Comparing films that contain silicon by band gap, ionisation energy and electron affinity

Here we look at 7 films that contain silicon. For each one, the table gives the band gap, ionisation energy and electron affinity as calculated with optB88-vdW using CP2K. For the geometry, the structures were taken as relaxed earlier with PBE.

| crystal | crystal structure | film | band gap (eV) | ionisation energy (eV) | electron affinity (eV) |
|---|---|---|---|---|---|
| SiC(10-10) | wurtzite | 8.0 Å, H-capped | 3.3 | 5.1 | 1.831 |
| SiGeO4(001) | P2_1 | 21.4 Å | 2.5 | 8.3 | 5.727 |
| Si3N4(0001) | P6_3/m | 7.3 Å | 1.9 | 6.0 | 4.137 |
| ZnAg2SiSe4(100) | I-4 | 6.0 Å | 1.5 | 5.7 | 4.129 |
| SiGe3(11-20) | P3m1 | 8.0 Å, H-capped | 1.4 | 5.0 | 3.528 |
| TiSiC2(11-20) | P6_3mc | 8.0 Å | 0.9 | 4.6 | 3.680 |
| SiGe4(100) | C2/m | 17.4 Å, H-capped | 0.6 | 4.2 | 3.619 |

The largest band gap belongs to SiC(10-10), at 3.3 eV. At the other end sits SiGe4(100), whose band gap of 0.6 eV is the smallest in the table. One trend stands out: when the band gap is larger, the ionisation energy is in most cases higher too. Exceptions do occur, such as SiC(10-10) compared with Si3N4(0001). With 3.3 eV against 1.9 eV, SiC(10-10) has the larger band gap, but its ionisation energy (5.1 eV) is lower than that of Si3N4(0001) (6.0 eV).